The table covers 13 crystals of four elements. Their Young's modulus and elastic constant C12 were not measured but calculated, using MACE-MPA-0 as implemented in MACE.

\begin{tabular}{lrrr}
\hline
crystal & structure & Young's modulus (GPa) & C12 (GPa) \\
\hline
Cs2LiInI6 & P4/mmm & 13.4 & 7.9 \\
TaNb4VN6 & P-6 & 225.5 & 237.7 \\
HfNbGe2O8 & I-4 & 232.5 & 148.7 \\
YSc2GaN4 & R-3m & 247.6 & 117.2 \\
KCeTiO4 & P4/nmm & 111.2 & 40.8 \\
GaCuBSe4 & I-4 & 54.1 & 43.6 \\
BaSrPb2O6 & Fm-3m & 139.6 & 53.7 \\
Ce2AlRuO6 & P4/mmm & 177.3 & 185.0 \\
La2GaNi8Cu & P-6m2 & 141.9 & 95.6 \\
CaZnRh4O8 & F-43m & 81.6 & 138.2 \\
Al2Ga4SbAs5 & P3m1 & 78.9 & 48.7 \\
Li2ScTaRh4 & R-3m & 147.0 & 109.8 \\
AlIn5PN5 & P3m1 & 96.2 & 74.3 \\
\hline
\end{tabular}

A higher Young's modulus tended to go with a higher elastic constant C12 in this table. Not every pair followed it. YSc2GaN4 had a higher Young's modulus than Ce2AlRuO6 (247.6 GPa against 177.3 GPa), but an elastic constant C12 of 117.2 GPa, which was lower than the 185.0 GPa of Ce2AlRuO6. The elastic constant C12 was highest for TaNb4VN6 and lowest for Cs2LiInI6, with values of 237.7 GPa and 7.9 GPa.